The table lists the minimum optical phonon frequency and formation energy of 6 crystals of space group R32, calculated with MACE-MPA-0+D3(BJ) in MACE 0.3.16.

| crystal | min. optical phonon at Γ (cm⁻¹) | formation energy (eV/atom) |
|---|---|---|
| SrAl2SnO6 | -241 | -2.66 |
| BaZrAl2O6 | -253 | -3.08 |
| SrZrAl2O6 | -237 | -3.24 |
| CaZrAl2O6 | -209 | -3.30 |
| LaLuAl2O6 | -107 | -3.56 |
| LaYAl2O6 | -69 | -3.56 |

The series CaZrAl2O6 -3.30 eV/atom, SrZrAl2O6 -3.24 eV/atom, BaZrAl2O6 -3.08 eV/atom differs in one element only, taken down its group, and the formation energy increases throughout. As a tendency, the formation energy is lower for the crystals with a higher minimum optical phonon frequency. SrAl2SnO6 does not follow this tendency: its minimum optical phonon frequency is higher than that of BaZrAl2O6 (-241 cm⁻¹ compared with -253 cm⁻¹), yet its formation energy is higher (-2.66 eV/atom compared with -3.08 eV/atom). The minimum optical phonon frequency hardly distinguishes SrAl2SnO6 from SrZrAl2O6, at -241 cm⁻¹ and -237 cm⁻¹. The formation energy, at -2.66 eV/atom and -3.24 eV/atom, does. In the table of phonon frequencies, imaginary modes are listed as negative values. A structure with such a mode is not stable in the form given.